For this exercise I calculated the band gap, Poisson's ratio, volume per atom and density of 10 crystals that contain aluminium with optPBE-vdW, running VASP, and collected the results in the table below.

| crystal | structure | band gap (eV) | Poisson's ratio | volume per atom (Å³) | density (g/cm³) |
|---|---|---|---|---|---|
| NaAlTe2 | I-42d | 2.14 | 0.352 | 34.54 | 3.7 |
| NaZn2AlTe4 | I-42m | 1.09 | 0.345 | 32.43 | 4.4 |
| Zn2AlAuTe4 | I-42m | 0.51 | 0.310 | 30.60 | 5.9 |
| Zn2AlAgTe4 | I-42m | 0.88 | 0.310 | 30.88 | 5.2 |
| Al2Si2TeS | P2/m | 1.20 | 0.301 | 25.29 | 3.0 |
| ZnAlSeN | R3m | 0.00 | 0.291 | 16.17 | 4.8 |
| NbAlO4 | P2_12_12 | 2.27 | 0.286 | 10.45 | 4.9 |
| ZnAlPSe | R3m | 1.92 | 0.270 | 22.26 | 3.8 |
| Mn2Al | I4/mmm | 0.00 | 0.245 | 11.62 | 6.5 |
| MnAl2 | P4/mmm | 0.00 | 0.209 | 16.12 | 3.7 |

Crystals with a larger volume per atom mostly have a higher Poisson's ratio as well. Not every pair fits. The Poisson's ratio of MnAl2 is lower than that of NbAlO4 (0.209 against 0.286), although the volume per atom of MnAl2 is larger (16.12 Å³ against 10.45 Å³). The 5 crystals that contain tellurium have a mean Poisson's ratio of 0.324. For the others the mean is 0.260.